## Results for films with (100) faces: surface energy and mean nearest-neighbour distance

For 10 films with (100) faces, the table gives the surface energy and mean nearest-neighbour distance. These are calculated values, obtained with PET-MAD-S 1.6 in UPET.

```
crystal	crystal structure	film	surface energy (J/m²)	mean nearest-neighbour distance (Å)
La4BiSb(100)	I4mm	7.0 Å	0.9	3.30
La2Sb(100)	I4/mmm	9.3 Å	0.8	3.24
TaAl3(100)	I4/mmm	15.3 Å	2.2	2.71
Ga5Sb4As(100)	I-4m2	4.3 Å	0.5	2.56
AlCu3(100)	Pmmn	8.5 Å	1.6	2.55
ThRhSi3(100)	I4mm	8.5 Å	1.3	2.51
LaRu2Si2(100)	I4/mmm	8.4 Å	2.0	2.50
Al5As4P(100)	I-4m2	6.0 Å	0.9	2.41
ZnSnO3(100)	C2/m	19.0 Å	0.7	1.96
Si3GeC2(100)	I-4m2	6.5 Å	1.5	1.92
```

The surface energy is highest for TaAl3(100), with 2.2 J/m², and lowest for Ga5Sb4As(100), with 0.5 J/m². Knowing the surface energy of a crystal here tells you little about its mean nearest-neighbour distance. Crystals that contain antimony, 3 in this table, average 0.7 J/m² in surface energy, while the others average 1.5 J/m².